Calculated bulk modulus and transverse speed of sound for crystals of space group P2_1/m

This entry collects the bulk modulus and transverse speed of sound of 17 crystals of space group P2_1/m. All values come from PET-MAD-S 1.6 calculations run in UPET.

```
crystal       bulk modulus (GPa)  transverse speed of sound (km/s)
PdPtSi2                      157                              2.64
TiIrSi2                      171                              2.85
Ba2Cd2BiAsF2                  41                              1.77
Al2CuAu                      101                              2.20
ZrTi3Si4                     135                              4.48
PdPtSiGe                     140                              2.38
Ti2AlCu                      109                              3.17
BaSrZn2N2F2                   80                              2.29
PbSeO3                        45                              1.44
Sb2Te2S                       20                              1.49
TiNbSi4                      142                              4.39
SiGeSnN4                     182                              3.58
CuAg2Sn                       88                              1.50
ZrHfTiN3                     223                              3.94
TiPdSi2                      124                              2.33
GeSn2N4                      138                              2.73
PtIrSi2                      175                              2.77
```

The bulk modulus and the transverse speed of sound move largely in step, and a higher transverse speed of sound is found mostly among the crystals whose bulk modulus is higher. Compare PtIrSi2 with ZrTi3Si4. The former has the higher bulk modulus, 175 GPa against 135 GPa, but its transverse speed of sound is lower, 2.77 km/s against 4.48 km/s. The calculations leave open whether all of these crystals can be prepared, and some of them exist only as computed structures.